**Data brief on crystals that contain oxygen: minimum direct gap, Debye temperature and volume per atom**

The table holds calculated minimum direct gap, Debye temperature and volume per atom for 17 crystals that contain oxygen. All runs used PBEsol in GPAW 26.7.0.

\begin{tabular}{lrrrr}
\hline
crystal & structure & minimum direct gap (eV) & elastic Debye temperature (K) & volume per atom (Å³) \\
\hline
SiGeAs2O & Cc & 0.934 & 288.6 & 20.37 \\
K2O & antifluorite & 2.425 & 289.4 & 21.17 \\
YAgSO & Pmm2 & 1.053 & 324.2 & 17.85 \\
CaAlSbO & P6\_3mc & 1.335 & 343.7 & 21.21 \\
Si3SnO8 & C2 & 3.534 & 360.5 & 15.36 \\
LaLuO3 & P6\_3/mmc & 3.169 & 372.5 & 15.85 \\
Ca2BiSbO6 & C2/m & 2.800 & 401.7 & 13.86 \\
Ti2N2O & Cmc2\_1 & 2.189 & 411.9 & 16.29 \\
RbAlO2 & Fd-3m & 3.319 & 434.8 & 16.46 \\
TaSbO5 & Pmc2\_1 & 2.163 & 448.9 & 13.69 \\
Hf2GeSnO8 & Cmmm & 1.904 & 531.4 & 11.68 \\
SiPbO3 & cubic perovskite & 3.039 & 572.5 & 10.23 \\
WO3 & ReO3 type & 1.577 & 598.3 & 13.73 \\
Zr2GeSnO8 & Cmm2 & 2.506 & 599.4 & 11.71 \\
BaTiO3 & cubic perovskite & 1.886 & 618.6 & 12.63 \\
MgO & rock salt & 4.621 & 924.2 & 9.38 \\
TiSiO4 & Cmmm & 1.086 & 934.9 & 9.18 \\
\hline
\end{tabular}

TiSiO4 has the highest Debye temperature here (934.9 K), while SiGeAs2O has the lowest (288.6 K). Where the Debye temperature is higher, the volume per atom is usually smaller. RbAlO2 and Si3SnO8 do not fit the tendency. With 434.8 K against 360.5 K, RbAlO2 has the higher Debye temperature, while its volume per atom of 16.46 Å³ is larger than the 15.36 Å³ of Si3SnO8. BaTiO3 compared with SiPbO3 is a further case. Its Debye temperature is higher (618.6 K vs. 572.5 K), and its volume per atom is nevertheless larger (12.63 Å³ vs. 10.23 Å³). Mean Debye temperature: 655.1 K for the 3 crystals that contain titanium, 463.6 K for all others.